This page collects the minimum direct gaps of 10 crystals that contain oxygen, as calculated with revPBE in Quantum ESPRESSO. Structures were not relaxed in these runs but taken from a prior relaxation with PBE. The mean atomic mass was worked out from the formula of each crystal, not from the calculations.

| crystal | structure | mean atomic mass (u) | minimum direct gap (eV) |
|---|---|---|---|
| ZnCr2O4 | I4_1/amd | 33.3 | 1.35 |
| TaNbO5 | I4mm | 50.6 | 1.40 |
| SrTiO3 | Imma | 36.7 | 1.93 |
| TaSbO5 | I4mm | 54.7 | 1.97 |
| La2YAl3O9 | P-3m1 | 39.4 | 3.57 |
| La2YAl3O9 | Cmmm | 39.4 | 3.57 |
| LaYAl2O6 | I-42m | 37.8 | 3.77 |
| LaClO | P4/nmm | 63.5 | 4.03 |
| La2LuYO6 | Pm | 63.8 | 4.23 |
| ScAl2GaO6 | R3 | 26.5 | 4.33 |

The minimum direct gap ranges from 1.35 eV for ZnCr2O4 up to 4.33 eV for ScAl2GaO6. We see no consistent pattern between the minimum direct gap and the mean atomic mass among these entries. The 5 crystals that contain lanthanum have a mean minimum direct gap of 3.83 eV, compared with 2.20 eV for the rest.

It should be kept in mind that this sort of calculation does not establish whether the crystals can be made, and some are purely hypothetical.